Calculated with LAK in VASP, the density and net spin moment per atom of 9 crystals that contain nitrogen are collected in the table below.

```
crystal	density (g/cm³)	net moment per atom (μB)
Ta2CrN3 (P-62m)	11.326	0.3
HfNbCr2N2 (P4mm)	9.410	0.0
GdN (rock salt)	8.970	3.5
HfCr2N3 (I4/mmm)	8.654	1.0
HfTi4CrN6 (P3m1)	6.959	0.2
CrN (I4/mmm)	5.886	0.0
TiCrCN (Cm)	5.380	0.0
TiCrCN (P4/mmm)	5.316	0.7
Li2MnN2 (P-3m1)	3.818	0.6
```

Across the table, the net spin moment per atom says little about the density.